Table of volume per atom and density for crystals that contain calcium

The table lists the volume per atom and density of 9 crystals that contain calcium, calculated with PBEsol in SIESTA 5.4.2. Mean atomic masses were determined from the formulae and are not outputs of the calculations.

| crystal | volume per atom (Å³) | density (g/cm³) | mean atomic mass (u) |
|---|---|---|---|
| SrCaO2 (P4/nmm) | 15.349 | 4.319 | 39.92 |
| Ca2HfO4 (I4/mmm) | 13.958 | 5.483 | 46.09 |
| Ba2CaZr3O9 (Amm2) | 14.411 | 5.626 | 48.83 |
| Ca2TiGeAs4 (I-4) | 24.630 | 4.217 | 62.54 |
| Ca3La (Cu3Au type) | 38.796 | 2.773 | 64.79 |
| Ba2CaHf3O9 (Amm2) | 14.066 | 7.824 | 66.28 |
| CaPb3F8 (Pm-3m) | 16.224 | 6.940 | 67.81 |
| Ca3La3Pb2 (R-3m) | 31.726 | 6.224 | 118.92 |
| CaPb3 (Cu3Au type) | 29.303 | 9.374 | 165.42 |

A general tendency is seen: as the mean atomic mass becomes higher, the density mostly becomes higher too. An exception is seen for Ca3La and Ca2HfO4: Ca3La has the higher mean atomic mass of the two (64.79 u against 46.09 u), yet its density is lower (2.773 g/cm³ against 5.483 g/cm³). The volume per atom is 38.796 Å³ for Ca3La and 13.958 Å³ for Ca2HfO4. This difference is why Ca3La is less dense although its atoms are heavier: density is mean atomic mass divided by volume per atom. The highest density in the table is found for CaPb3 (9.374 g/cm³), the lowest for Ca3La (2.773 g/cm³).